**Table of volume per atom and density: crystals of space group P4/mmm that contain nitrogen**

For 14 crystals of space group P4/mmm that contain nitrogen, the table shows volume per atom and density. These are results of PBE calculations run in the unnamed plane-wave code. Mean atomic mass is not a calculated result. It follows from the formula.

| crystal | volume per atom (Å³) | density (g/cm³) | mean atomic mass (u) |
|---|---|---|---|
| BN | 9.63 | 2.1 | 12.41 |
| AlN | 18.13 | 1.9 | 20.49 |
| Mg5SiN2 | 21.16 | 1.7 | 22.20 |
| Mg5ZrN2 | 33.25 | 1.5 | 30.10 |
| TaAl5N6 | 9.03 | 6.1 | 33.33 |
| AlGa2N2 | 16.64 | 3.9 | 38.89 |
| GaN | 10.30 | 6.7 | 41.87 |
| Zn2SiN | 23.01 | 3.1 | 43.21 |
| ZrMnN2 | 10.05 | 7.2 | 43.54 |
| Y3AlN4 | 13.58 | 5.3 | 43.72 |
| Y5AlN6 | 13.99 | 5.5 | 46.30 |
| ZrRuN2 | 10.54 | 8.7 | 55.08 |
| Zr2BiN2 | 29.69 | 4.7 | 83.89 |
| Ta5N | 25.91 | 9.8 | 153.13 |

On the whole, the mean atomic mass is higher where the density is higher. One exception: GaN has a higher density than Zr2BiN2, 6.7 g/cm³ against 4.7 g/cm³, but a lower mean atomic mass, 41.87 u against 83.89 u. Volume per atom explains it. For Zr2BiN2 it is 29.69 Å³, for GaN only 10.30 Å³. Since density is mean atomic mass divided by this volume, Zr2BiN2 ends up less dense even with its heavier atoms. The density ranges from 1.5 g/cm³ for Mg5ZrN2 to 9.8 g/cm³ for Ta5N. In the series BN 2.1 g/cm³, AlN 1.9 g/cm³, GaN 6.7 g/cm³, one element moves down a group, but the density does not change in one direction throughout.